We ran vdW-DF-C09 calculations in SIESTA 5.4.2 for 8 crystals that contain calcium, and the table shows the resulting mean nearest-neighbour distance and band gap. No calculation was needed for the mean atomic mass, because it is set by the formula of each crystal.

| crystal | structure | mean nearest-neighbour distance (Å) | band gap (eV) | mean atomic mass (u) |
|---|---|---|---|---|
| CaAl2Si2 | P-3m1 | 2.613 | 0.0 | 30.04 |
| CaAlCuSb2 | P3m1 | 2.709 | 0.0 | 74.83 |
| CaPbSe2 | P4/mmm | 3.014 | 0.7 | 101.31 |
| Ca3LaTaAl3O12 | Amm2 | 2.011 | 0.0 | 35.65 |
| CaTiO3 | I4/mcm | 2.037 | 2.4 | 27.19 |
| CaSe | rock salt | 2.937 | 2.1 | 59.52 |
| CaAgGe | P-62m | 2.826 | 0.0 | 73.53 |
| CaCl2 | Pnnm | 2.721 | 5.3 | 36.99 |

With a mean nearest-neighbour distance of 2.709 Å for CaAlCuSb2 and 2.721 Å for CaCl2, the two are almost equal in mean nearest-neighbour distance. Their band gap values, 0.0 eV and 5.3 eV, are not. Knowing the mean nearest-neighbour distance of a crystal here tells you little about its band gap. If you split the table, the 3 crystals that contain aluminium come to a mean band gap of 0.0 eV, compared with 2.1 eV for the rest.